### A table of band gap, effective electron mass and effective hole mass for crystals that contain scandium

For 7 crystals that contain scandium I computed the band gap, effective electron mass and effective hole mass with GLLB-SC in GPAW. The table gives the results. All structures come from an earlier relaxation with r2SCAN+rVV10.

| crystal | structure | band gap (eV) | electron mass (mₑ) | hole mass (mₑ) |
|---|---|---|---|---|
| ScGeBi3Te7 | P3m1 | 1.4 | 0.21 | 0.32 |
| ScGeBi3Se7 | P3m1 | 1.3 | 0.21 | 0.51 |
| ScGeBi3S7 | P3m1 | 1.7 | 0.28 | 1.28 |
| ScGe2BiTe5 | P3m1 | 1.1 | 0.29 | 0.25 |
| Sc2Ge2S5 | P-3m1 | 1.5 | 0.40 | 0.46 |
| ScGe2SbTe5 | P3m1 | 0.8 | 0.67 | 0.17 |
| ScPbPCl2 | P-6m2 | 2.6 | 1.97 | 1.31 |

Split by whether they contain bismuth, the crystals give mean effective electron masses of 0.25 mₑ (the 4 that do) and 1.01 mₑ (the rest). In this table I see no clear relation between the effective electron mass and the band gap.

Calculations of this kind leave open whether all of these crystals can be made. Some have only been proposed on paper.